The data set covers 9 films that contain tellurium. For each of them it gives the ionisation energy, minimum direct gap and electron affinity, calculated with PBE using GPAW. For the crystal structures, a prior relaxation with r2SCAN was used.

| crystal | crystal structure | film | ionisation energy (eV) | minimum direct gap (eV) | electron affinity (eV) |
|---|---|---|---|---|---|
| SnPbTeSe(100) | P4/nmm | 8.8 Å | 4.383 | 0.750 | 3.8 |
| Tl2CdGeTe4(100) | I-42m | 12.5 Å | 5.272 | 0.828 | 4.4 |
| AuTeI(001) | P2_1/c | 14.3 Å | 5.612 | 0.843 | 4.8 |
| HgCdTe2(11-20) | R3m | 9.4 Å | 5.056 | 1.038 | 4.0 |
| MgHgTeSe(11-20) | R3m | 8.9 Å | 5.451 | 1.477 | 4.0 |
| ZnCd2Te3(100) | Imm2 | 8.9 Å | 5.249 | 1.598 | 3.7 |
| ZnCdTe2(11-20) | P3m1 | 6.6 Å | 5.427 | 1.998 | 3.4 |
| MgCd2Te2Se(010) | Cm | 4.5 Å | 5.717 | 2.283 | 3.4 |
| MgTe(11-20) | wurtzite | 9.2 Å | 5.949 | 2.708 | 3.2 |

Sorting by minimum direct gap brings out a trend: the ionisation energy is mostly higher where the minimum direct gap is larger, even if not in every case. Not every pair follows this. ZnCd2Te3(100) has a larger minimum direct gap than AuTeI(001), 1.598 eV against 0.843 eV, yet its ionisation energy is lower: 5.249 eV against 5.612 eV. Likewise, HgCdTe2(11-20) has a larger minimum direct gap than Tl2CdGeTe4(100) (1.038 eV and 0.828 eV, respectively), while its ionisation energy is lower than that of Tl2CdGeTe4(100) (5.056 eV against 5.272 eV). The 3 crystals that contain magnesium have a mean ionisation energy of 5.706 eV. For the others, the mean is 5.167 eV.